**Grüneisen parameter and basal-plane lattice thermal conductivity at 300 K in crystals that contain barium**

The table lists the Grüneisen parameter and basal-plane lattice thermal conductivity at 300 K of 10 crystals that contain barium. All values were calculated with PBEsol in VASP 6.6.1.

```
crystal	structure	Grüneisen parameter at 300 K	basal-plane lattice thermal conductivity at 300 K (W/(m K))
BaSb2O6	P-31m	0.65	9.41
BaMg2P2	P-3m1	1.25	6.34
BaHgO2	R-3m	0.61	5.77
BaTiO3	R3m	0.94	5.69
BaMg2Bi2	P-3m1	1.27	5.55
Ba2CuClO2	R-3m	1.11	3.52
BaLiAs	P-6m2	1.34	3.18
Ba2PCl	R-3m	1.52	2.41
BaS3	P-42_1m	1.55	1.87
BaSe3	P-42_1m	1.51	1.13
```

- Of all entries, BaSb2O6 has the highest basal-plane lattice thermal conductivity at 300 K: 9.41 W/(m K). At the other end is BaSe3, with 1.13 W/(m K).
- The Grüneisen parameter and the basal-plane lattice thermal conductivity at 300 K tend to move in opposite directions. A larger Grüneisen parameter usually comes with a lower basal-plane lattice thermal conductivity at 300 K.
- Not every pair fits. For BaMg2P2 the Grüneisen parameter is 1.25 and the basal-plane lattice thermal conductivity at 300 K is 6.34 W/(m K). For BaTiO3 they are 0.94 and 5.69 W/(m K). The basal-plane lattice thermal conductivity at 300 K of BaMg2P2 is higher, although its Grüneisen parameter is larger.
- Of the crystals listed, 4 contain oxygen. Mean basal-plane lattice thermal conductivity at 300 K: 6.10 W/(m K). Mean for the remainder: 3.41 W/(m K).